This table gives calculated values of the densities for 11 crystals that contain zirconium, obtained with PBE in Quantum ESPRESSO. The mean atomic masses are determined by the formulas, not by the calculations.

```
crystal,structure,mean atomic mass (u),density (g/cm³)
ZrTi3O8,P3m1,30.2,1.917
ZrNb3O8,Cmmm,41.5,5.598
ZrSbH3,Cmcm,43.2,5.919
NaLaZr2O6,P4/mmm,44.0,5.179
ZrNb5N6,Cmmm,53.3,8.039
ZrHf3O8,Amm2,62.9,9.207
Zr2HfN3,I4/mmm,67.2,9.298
ZrRh3B2,P6/mmm,70.3,9.147
MgZr3,Cu3Au type,74.5,5.522
Zr2Hf3N5,R-3m,78.8,11.012
ZrHfMo4,F-43m,108.9,9.954
```

As a rule, a higher mean atomic mass goes with a higher density, though not in every case. MgZr3 and ZrNb5N6 run against this tendency. Although the mean atomic mass of MgZr3 is higher, 74.5 u as against 53.3 u, its density (5.522 g/cm³) is lower than that of ZrNb5N6 (8.039 g/cm³).

Although its atoms are heavier on average, MgZr3 is the less dense of the two. Its atoms take up more room, 22.400 Å³ compared with 11.013 Å³ for ZrNb5N6. Since density is mean atomic mass over volume per atom, this difference in volume decides the result. Of the crystals in the table, 4 contain hafnium. Their mean density is 9.868 g/cm³, against 5.903 g/cm³ for the remaining crystals. The density is highest for Zr2Hf3N5 (11.012 g/cm³) and lowest for ZrTi3O8 (1.917 g/cm³).